Calculated quantities: maximum atomic spin moment and defect formation energy. Set: 13 point defects in crystals that contain gallium. Method: PBEsol. Program: Quantum ESPRESSO 7.5.

```
crystal     crystal structure                                      defect  max. spin moment of an atom (μB)  defect formation energy (eV)
Al2Ga3InN6               P3m1   N vacancy (site 1 of 6), cell of 35 atoms                              0.05                           1.2
GaAgO2                   R-3m            O interstitial, cell of 29 atoms                              0.60                           2.1
MgAlGaO4                  R3m         Mg-on-Al antisite, cell of 28 atoms                              0.11                           2.6
ZnGa4CdO8               F-43m         Zn-on-Ga antisite, cell of 28 atoms                              0.14                           2.9
ZnGa2O4                spinel         Zn-on-Ga antisite, cell of 28 atoms                              0.14                           3.0
GaInN2                     Cm            N interstitial, cell of 37 atoms                              0.20                           3.2
GaAlN2                   P3m1            N interstitial, cell of 49 atoms                              0.19                           4.6
InGaZnO4                  R3m            N interstitial, cell of 29 atoms                              0.34                           4.7
Sr3GaN3                P6_3/m                Sr vacancy, cell of 27 atoms                              0.30                           5.2
GaIn3N4                  P3m1  In vacancy (site 1 of 6), cell of 47 atoms                              0.55                           6.4
GaIn7N8                  P3m1  In vacancy (site 1 of 7), cell of 47 atoms                              0.55                           6.4
AlGa5N6                  P31m  Ga vacancy (site 1 of 2), cell of 35 atoms                              0.46                           7.6
AlGaO3                     Cm  Ga vacancy (4-fold site), cell of 29 atoms                              0.62                           9.5
```

The data show a tendency for a higher defect formation energy to go with a larger maximum atomic spin moment. Compare the N interstitial in GaAlN2 (defect formation energy 4.6 eV, maximum atomic spin moment 0.19 μB) with the O interstitial in GaAgO2 (defect formation energy 2.1 eV, maximum atomic spin moment 0.60 μB). Here the crystal with the higher defect formation energy has the smaller maximum atomic spin moment.

Conditions: neutral defects. Reference for exchanged atoms: the pure elements.